With SIESTA, the density of states near the Fermi level, net spin moment per atom and work function were computed at the vdW-DF-cx level for 9 films with (110) faces, which are collected in the following table. These calculations were performed on structures that had already been relaxed at the PBEsol level.

```
crystal         crystal structure                    film  DOS within 0.2 eV of the Fermi level (states/eV per atom)  net moment per atom (μB)  work function (eV)
FeNi(110)                       –  9 Å, Fe at the surface                                                        0.8                     1.667               4.435
Fe3Co2Ni5(110)                  –  9 Å, Co at the surface                                                        1.0                     1.475               4.470
Fe3Ni5Ru2(110)                  –  9 Å, Ru at the surface                                                        1.5                     1.194               4.828
MnGaCo2(110)              Heusler                   6.0 Å                                                        1.0                     1.106               4.571
Fe3Ni5Cu2(110)                  –  9 Å, Cu at the surface                                                        0.8                     1.086               4.667
MnAlFe2(110)              Heusler                   7.9 Å                                                        1.3                     0.879               4.670
Al2FeIr(110)              Heusler                   8.3 Å                                                        0.9                     0.315               4.716
Nb4CrN5(110)               I4/mmm                   8.6 Å                                                        0.5                     0.265               3.159
InCo(110)               CsCl type                   8.7 Å                                                        1.1                     0.130               4.457
```

Among the listed crystals, the net spin moment per atom of FeNi(110) is largest and that of InCo(110) is smallest, with 1.667 μB and 0.130 μB respectively. When the crystals are ordered by work function, the values of the net spin moment per atom show no clear trend. The average net spin moment per atom differs between the 4 crystals that contain nickel (1.356 μB) and the rest of the table (0.539 μB).